Computed electron affinity and minimum direct gap for a set of sheets that contain sulfur

This memo collects calculated electron affinity and minimum direct gap for 9 sheets that contain sulfur. The calculations were run with MS2 in GPAW. Before these calculations, the structures were relaxed with PBE+D3(BJ).

| crystal | form | electron affinity (eV) | minimum direct gap (eV) |
|---|---|---|---|
| GaS | parallel, S over S | 3.85 | 2.867 |
| PtS2 | turned 180°, S over S | 4.62 | 1.770 |
| InS | parallel, S over S | 4.51 | 1.919 |
| HfS2 | 3 layers | 5.26 | 2.136 |
| WMoS4 | single layer | 4.16 | 1.811 |
| Sb2S3 | 2 layers | 5.10 | 0.561 |
| WS2 | single layer | 3.87 | 1.972 |
| SnS2 | turned 180°, S over Sn | 5.17 | 2.059 |
| MoS2 | turned 180°, S over a hollow | 4.35 | 1.750 |

No consistent pattern links the minimum direct gap to the electron affinity here. The minimum direct gap ranges from 0.561 eV for Sb2S3 to 2.867 eV for GaS.